**Calculated defect formation energy, maximum shift of a host atom, outward shift of the neighbours and density of states near the Fermi level of point defects in crystals that contain caesium**

For 6 point defects in crystals that contain caesium, the defect formation energy, maximum shift of a host atom, outward shift of the neighbours and density of states near the Fermi level were calculated with PBE in VASP 6.6.1. The values are collected in the following table.

| crystal | crystal structure | defect | defect formation energy (eV) | max. shift of a host atom (Å) | mean outward shift of neighbours (Å) | DOS within 0.4 eV of the Fermi level (states/eV per atom) |
|---|---|---|---|---|---|---|
| CsTeSeO6 | Imma | Cs vacancy, cell of 35 atoms | 4.461 | 0.10 | −0.012 | 0.102 |
| CsBaSb4 | Pm | Ba vacancy, cell of 35 atoms | 3.229 | 0.54 | −0.037 | 0.411 |
| CsFeSe2 | Immm | Se vacancy (2-fold site), cell of 31 atoms | 1.769 | 0.45 | 0.335 | 0.585 |
| CsOs2O6 | Fd-3m | Cs vacancy, cell of 35 atoms | 3.476 | 0.16 | 0.045 | 0.655 |
| Cs3Y3N2 | P-62m | Cs vacancy, cell of 23 atoms | −0.315 | 0.53 | 0.190 | 0.899 |
| CsRb | P4/mmm | Rb vacancy, cell of 31 atoms | 0.205 | 0.17 | −0.026 | 1.031 |

With 1.031 states/eV per atom, the density of states near the Fermi level of the Rb vacancy in CsRb is the highest in the table. That of the Cs vacancy in CsTeSeO6, 0.102 states/eV per atom, is the lowest. The density of states near the Fermi level and the defect formation energy tend to move in opposite directions: where the density of states near the Fermi level is higher, the defect formation energy is mostly lower. The Cs vacancy in CsOs2O6 and the Ba vacancy in CsBaSb4 run against this tendency. The Cs vacancy in CsOs2O6 has the higher density of states near the Fermi level of the two (0.655 states/eV per atom and 0.411 states/eV per atom), while its defect formation energy is higher (3.476 eV and 3.229 eV).

Defect energies here refer to neutral defects and to atoms exchanged with the pure elements.